The table below lists the density of states near the Fermi level and surface energy of 9 films with (001) faces, calculated with LDA in GPAW.

```
crystal       crystal structure    film  DOS within 0.2 eV of the Fermi level (states/eV per atom)  surface energy (J/m²)
Pt(001)                     fcc   7.8 Å                                                        1.8                    2.4
Co2C(001)                  Pnnm   5.7 Å                                                        1.5                    3.4
NbSi2(001)               I4/mmm   4.1 Å                                                        0.8                    2.2
TiSi(001)                  Pnma  12.3 Å                                                        0.8                    2.9
WSiGe(001)                 Cmcm   9.2 Å                                                        0.6                    2.3
Ti2N(001)              I4_1/amd   4.4 Å                                                        0.6                    2.1
LiZn(001)                 Fd-3m   8.9 Å                                                        0.4                    1.1
Ga2Cu(001)               P4/mmm  17.3 Å                                                        0.4                    1.2
CoNiSi4(001)               C2/m  19.2 Å                                                        0.3                    2.1
```

Pt(001) has the highest density of states near the Fermi level in the set, at 1.8 states/eV per atom, while the lowest density of states near the Fermi level belongs to CoNiSi4(001), at 0.3 states/eV per atom. In this set, a higher density of states near the Fermi level generally comes with a higher surface energy, although the relation is not strict. Compare LiZn(001) and CoNiSi4(001). The density of states near the Fermi level of LiZn(001) (0.4 states/eV per atom) is higher than that of CoNiSi4(001) (0.3 states/eV per atom), but the surface energy of LiZn(001) (1.1 J/m²) is lower than that of CoNiSi4(001) (2.1 J/m²).